The table below lists the band gap, mean nearest-neighbour distance and density of 11 crystals that contain caesium, calculated at the PBE+D3(BJ) level with CP2K. The mean atomic mass is derived from the formula, not from the calculations.

| crystal | structure | band gap (eV) | mean nearest-neighbour distance (Å) | density (g/cm³) | mean atomic mass (u) |
|---|---|---|---|---|---|
| CsP4F13 | I-4 | 4.710 | 1.7570 | 2.6 | 28 |
| CsK3F4 | Pm-3m | 5.070 | 2.8036 | 3.1 | 41 |
| CsKH2F4 | I422 | 6.499 | 1.6134 | 3.1 | 31 |
| CsPH2O4 | P2_1 | 5.197 | 1.4685 | 3.2 | 29 |
| CsGaS2 | C2/c | 3.110 | 2.6373 | 3.5 | 67 |
| CsPbCl3 | cubic perovskite | 1.969 | 3.0681 | 4.1 | 89 |
| CsRbO2 | Imm2 | 1.712 | 2.2117 | 4.2 | 63 |
| Cs6IBrO2 | P4/mmm | 0.190 | 3.1705 | 4.3 | 104 |
| Cs2TlBiBr6 | P4/mmm | 0.000 | 3.1624 | 4.5 | 116 |
| CsMgF3 | cubic perovskite | 6.824 | 2.2896 | 4.7 | 43 |
| CsCdIF2 | Pmmm | 2.262 | 2.6504 | 5.0 | 82 |

Broadly, mean atomic mass and band gap move in opposite directions: where the mean atomic mass is higher, the band gap is usually smaller. CsMgF3 and CsP4F13 are an exception: the mean atomic mass of CsMgF3 is higher (43 u against 28 u), but its band gap of 6.824 eV is larger than that of CsP4F13 (4.710 eV).

Band gaps calculated with PBE+D3(BJ) are usually smaller than measured ones.